Below are minimum direct gap, volume per atom and density of 12 crystals that contain gallium, calculated with SCAN using VASP 6.6.1. The column of mean atomic mass is taken from the formulas alone.

| crystal | minimum direct gap (eV) | volume per atom (Å³) | density (g/cm³) | mean atomic mass (u) |
|---|---|---|---|---|
| Ga2O3 (R3m) | 2.56 | 10.22 | 6.09 | 37.5 |
| GaBAs2 (P-4m2) | 0.91 | 17.84 | 5.36 | 57.6 |
| Sc3GaN4 (R-3m) | 1.95 | 10.87 | 4.98 | 32.6 |
| GaIn4AsP4 (Imm2) | 0.80 | 24.90 | 4.85 | 72.8 |
| ScGaO3 (R3m) | 2.64 | 11.57 | 4.67 | 32.5 |
| GaAlAs2 (P-4m2) | 1.37 | 22.76 | 4.50 | 61.6 |
| ScAl2Ga2N5 (R3m) | 2.98 | 11.57 | 4.42 | 30.8 |
| GaAl3N4 (P-4m2) | 3.93 | 10.62 | 4.04 | 25.8 |
| Ga2BP3 (P3m1) | 1.22 | 17.25 | 3.90 | 40.5 |
| GaB3P4 (P-43m) | 0.71 | 13.56 | 3.46 | 28.3 |
| Al2GaAsP2 (I-4m2) | 1.99 | 21.11 | 3.42 | 43.4 |
| Al4GaP5 (Imm2) | 1.93 | 20.38 | 2.71 | 33.3 |

On the whole, mean atomic mass follows volume per atom: where the volume per atom is larger, the mean atomic mass tends to be higher. The trend does not hold for GaB3P4 and Ga2O3. Although the volume per atom of GaB3P4 is larger (13.56 Å³ versus 10.22 Å³), its mean atomic mass is lower (28.3 u versus 37.5 u). Of all entries, GaIn4AsP4 has the largest volume per atom (24.90 Å³) and Ga2O3 the smallest (10.22 Å³). Calculations of this kind do not show whether all of these crystals can be made, and some exist only on paper.